### Calculated electron affinity, surface energy, minimum direct gap and ionisation energy for films that contain potassium

For 11 films that contain potassium, we calculated the electron affinity, surface energy, minimum direct gap and ionisation energy with PBE in VASP 6.6.1, and the results are listed in the table.

```
crystal          crystal structure    film  electron affinity (eV)  surface energy (J/m²)  minimum direct gap (eV)  ionisation energy (eV)
KSb(010)                    P2_1/c   7.1 Å                   2.918                   0.29                    0.337                   3.135
KMgAs(100)                  P4/nmm   9.2 Å                   2.597                   0.49                    0.923                   3.494
K2Pb2SbP(11-20)               P3m1   4.4 Å                   2.724                   0.26                    0.937                   3.528
K2SnTe3(001)                  Cmce  13.3 Å                   4.042                   0.15                    1.242                   5.253
KNaTe(001)                    Pnma  18.7 Å                   1.754                   0.27                    1.810                   3.563
K2S(111)              antifluorite   4.3 Å                   1.278                   0.17                    2.011                   3.118
KLi2PS4(100)                 I-42m   6.5 Å                   2.890                   0.21                    2.743                   5.634
KTlI2(110)                  P4/mmm  12.2 Å                   2.654                   0.10                    2.792                   5.270
KYC4(010)                     C2/m   3.9 Å                   2.831                   0.42                    3.138                   5.900
Cs2KScCl6(110)               Fm-3m  11.7 Å                   2.888                   0.17                    3.705                   6.593
KBH4(110)                    F-43m   9.5 Å                   1.232                   0.20                    5.285                   6.517
```

In most cases, going to a crystal with a higher ionisation energy also brings a larger minimum direct gap. K2Pb2SbP(11-20) and K2S(111) run against this: K2Pb2SbP(11-20) has the higher ionisation energy (3.528 eV against 3.118 eV), yet its minimum direct gap is smaller (0.937 eV against 2.011 eV).